Below are calculated maximum zone-centre phonon frequency without LO shift, elastic constant C12 and density of states at the Fermi level for 8 crystals that contain silicon. Method: r2SCAN, program: unnamed code.

| crystal | max. phonon at Γ, no LO shift (cm⁻¹) | C12 (GPa) | DOS at the Fermi level (states/eV per atom) |
|---|---|---|---|
| MoSi2 (I4/mmm) | 442.16 | 112.34 | 0.1 |
| WSiGe (I4mm) | 373.64 | 122.95 | 0.1 |
| NiSi2 (fluorite) | 334.10 | 141.84 | 0.3 |
| CoSi2 (fluorite) | 347.75 | 158.67 | 0.3 |
| NbSiC2 (P6_3mc) | 715.32 | 116.06 | 0.4 |
| TaSiC2 (P-4m2) | 725.50 | 93.88 | 0.5 |
| ZrTaSi2 (R-3m) | 373.23 | 78.48 | 0.6 |
| VSi (rock salt) | 401.76 | 58.80 | 0.9 |

Crystals with a higher elastic constant C12 mostly have a lower density of states at the Fermi level, though not in every case. This does not hold for NiSi2 and MoSi2, though: the elastic constant C12 of NiSi2 is higher (141.84 GPa compared with 112.34 GPa), yet its density of states at the Fermi level is higher than that of MoSi2 (0.3 states/eV per atom compared with 0.1 states/eV per atom). A further exception: CoSi2 has a higher elastic constant C12 than WSiGe (158.67 GPa and 122.95 GPa), and still its density of states at the Fermi level of 0.3 states/eV per atom is higher than the 0.1 states/eV per atom of WSiGe.